# Results for crystals of three elements: formation energy and net spin moment per atom

The table below lists the formation energy and net spin moment per atom of 8 crystals of three elements, calculated with PBE in VASP 6.6.1. No calculation was needed for the mean atomic mass, which is obtained from the formula.

| crystal | mean atomic mass (u) | formation energy (eV/atom) | net moment per atom (μB) |
|---|---|---|---|
| Zr2Mn3Si (Ama2) | 63 | −0.44 | 0.0 |
| LuCr6Ge6 (P6/mmm) | 71 | −0.19 | 0.0 |
| YTiSi (P4/nmm) | 55 | −0.68 | 0.0 |
| ScCr2Si3 (I4/mmm) | 39 | −0.20 | 0.1 |
| CoNiO3 (R3c) | 33 | −0.94 | 0.2 |
| CoPd4C (P2_1/c) | 83 | 0.17 | 0.2 |
| Mn2NiS4 (spinel) | 42 | −0.61 | 0.7 |
| Fe3Se2S (P-6m2) | 60 | −0.11 | 1.1 |

The highest formation energy here is that of CoPd4C, 0.17 eV/atom, and the lowest is found for CoNiO3, −0.94 eV/atom. If the crystals are compared in pairs, the one with the higher formation energy usually also has the higher mean atomic mass. The trend does not hold everywhere. Compare ScCr2Si3 and YTiSi, with a formation energy of −0.20 eV/atom and −0.68 eV/atom respectively. Although ScCr2Si3 has the higher formation energy, its mean atomic mass of 39 u is lower than the 55 u found for YTiSi.